Listed here are 8 crystals with the antifluorite structure that contain tin with their density and mean nearest-neighbour distance, calculated at the MACE-MPA-0 level using MACE 0.3.16.

<table>
<tr><th>crystal</th><th>density (g/cm³)</th><th>mean nearest-neighbour distance (Å)</th></tr>
<tr><td>Be2Sn</td><td>4.826</td><td>2.48</td></tr>
<tr><td>Si2Sn</td><td>4.317</td><td>2.80</td></tr>
<tr><td>Ag2Sn</td><td>7.831</td><td>2.85</td></tr>
<tr><td>Al2Sn</td><td>3.913</td><td>2.88</td></tr>
<tr><td>Mg2Sn</td><td>3.575</td><td>2.93</td></tr>
<tr><td>Hg2Sn</td><td>9.707</td><td>3.07</td></tr>
<tr><td>In2Sn</td><td>5.960</td><td>3.16</td></tr>
<tr><td>Ca2Sn</td><td>3.095</td><td>3.26</td></tr>
</table>

I find no clear connection between the mean nearest-neighbour distance and the density of these crystals. Ag2Sn and Al2Sn are almost alike in mean nearest-neighbour distance, at 2.85 Å and 2.88 Å, while their density differs clearly, being 7.831 g/cm³ for Ag2Sn and 3.913 g/cm³ for Al2Sn.

Among these crystals, the mean nearest-neighbour distance reaches its maximum of 3.26 Å for Ca2Sn and its minimum of 2.48 Å for Be2Sn. The mean nearest-neighbour distance increases steadily along Be2Sn 2.48 Å, Mg2Sn 2.93 Å, Ca2Sn 3.26 Å, where only one element changes, descending one group.